Using PBEsol+D3(BJ) in the unnamed plane-wave code, the band gap and bulk modulus were calculated for 6 crystals with the cubic perovskite structure, and these values make up the table below.

| crystal | band gap (eV) | bulk modulus (GPa) |
|---|---|---|
| CsCaF3 | 7.3 | 57.3 |
| KMgF3 | 7.3 | 77.3 |
| KZnF3 | 3.8 | 84.5 |
| KNiF3 | 0.4 | 90.1 |
| CsPbF3 | 2.5 | 47.4 |
| CsPbI3 | 1.0 | 19.6 |

In this table, the bulk modulus and the band gap do not seem to be related in any clear way.